Listed here are 11 crystals that contain nickel together with their Debye temperature and longitudinal speed of sound, which were computed with PET-OMat-S using UPET 0.3.1. The mean atomic mass listed in the table is not a result of the calculations but follows directly from the chemical formula.

| crystal | structure | mean atomic mass (u) | elastic Debye temperature (K) | longitudinal speed of sound (km/s) |
|---|---|---|---|---|
| ScNiSb | half-Heusler | 75 | 398.4 | 5.44 |
| ZnCr4NiSe8 | F-43m | 69 | 274.3 | 4.39 |
| AlCoNi | I4mm | 48 | 438.9 | 5.92 |
| NbNiPt | Imm2 | 116 | 347.3 | 5.03 |
| In6Ni2CuAg3Au3 | R3 | 119 | 164.7 | 3.24 |
| Al3Ni4Ge | Im-3m | 49 | 428.8 | 5.92 |
| Al3CoNi | R3m | 40 | 454.4 | 6.06 |
| NiSnN2 | P3m1 | 51 | 329.5 | 5.44 |
| NiCuRu2 | R3m | 81 | 437.7 | 5.72 |
| Y2Ni2Ge | Immm | 74 | 292.5 | 4.60 |
| Co3Ni3Cu2 | Pmm2 | 60 | 439.0 | 5.63 |

In general, a higher longitudinal speed of sound goes along with a higher Debye temperature in this set. This is not without exceptions. Al3Ni4Ge, whose longitudinal speed of sound of 5.92 km/s is higher than that of Co3Ni3Cu2 (5.63 km/s), has a Debye temperature of 428.8 K, which is lower than the 439.0 K of Co3Ni3Cu2. Taken separately, the 3 crystals that contain cobalt average 444.1 K in Debye temperature, and the rest average 334.1 K. Among the entries, Al3CoNi has the highest Debye temperature at 454.4 K, while In6Ni2CuAg3Au3 has the lowest, at 164.7 K.